Table of density, volume per atom and band gap, crystals of space group P2_1/m that contain iodine

Scope: 6 crystals of space group P2_1/m that contain iodine. Quantities: density, volume per atom and band gap. All were calculated with PBE+D3(BJ) in GPAW 26.7.0. As a rule, PBE+D3(BJ) underestimates band gaps compared with measurement.

| crystal | density (g/cm³) | volume per atom (Å³) | band gap (eV) |
|---|---|---|---|
| CuAgI2 | 6.3 | 27.9 | 1.12 |
| BiSbSe2I2 | 6.6 | 31.4 | 1.26 |
| SbSI | 4.9 | 31.6 | 1.32 |
| LiAlI4 | 4.1 | 36.7 | 1.51 |
| MgHgI4 | 5.1 | 39.8 | 1.66 |
| MgCdI4 | 4.5 | 39.7 | 2.45 |

Crystals with a higher density mostly have a smaller band gap. An exception: BiSbSe2I2 has a higher density than CuAgI2 (6.6 g/cm³, 6.3 g/cm³), but a larger band gap (1.26 eV, 1.12 eV).